We calculated the change in volume per atom and density of states near the Fermi level for 13 point defects in crystals that contain magnesium and collected the results in the table below. The method was PBEsol, and the program was VASP.

\begin{tabular}{lrrrr}
\hline
crystal & crystal structure & defect & change in volume (\%) & DOS within 0.4 eV of the Fermi level (states/eV per atom) \\
\hline
MgCuPI & Pmm2 & 12.5\% Te & 2.154 & 0.42 \\
Mg5Pb & P-62m & In-doped, cell of 36 atoms & 0.074 & 0.42 \\
MgTl & CsCl type & 25\% Sn & 0.076 & 0.42 \\
MgAu2Sn2Pb & R3m & 25\% Ge & -2.355 & 0.39 \\
Mg & hcp & Pb-doped, cell of 36 atoms & 0.459 & 0.38 \\
Mg2Al5 & I4/mmm & Cd-doped, cell of 35 atoms & 0.015 & 0.38 \\
Mg2In & P-62m & 5.56\% Au & -2.028 & 0.38 \\
Mg5Zn & P2/m & Ag-doped, cell of 24 atoms & -0.141 & 0.36 \\
Li3MgAl4 & P-4m2 & Cd-doped, cell of 32 atoms & 1.980 & 0.33 \\
Mg3Sb2As2P2 & Cmm2 & 12.5\% Si & -0.352 & 0.28 \\
MgZnAg6 & P4/mmm & Cd-doped, cell of 32 atoms & 0.314 & 0.28 \\
MgAl2Cu & Cmcm & 12.5\% Au & 1.264 & 0.27 \\
MgZnCu & Imma & 12.5\% Cd & -0.079 & 0.25 \\
\hline
\end{tabular}

The change in volume per atom was largest for MgCuPI with 12.5% Te at 2.154 % and smallest for MgAu2Sn2Pb with 25% Ge at -2.355 %. Sorting the crystals by density of states near the Fermi level did not put the change in volume per atom in any clear order. Among the crystals, 3 contain copper. Their mean change in volume per atom was 1.113 %, while the others had a mean change in volume per atom of -0.196 %.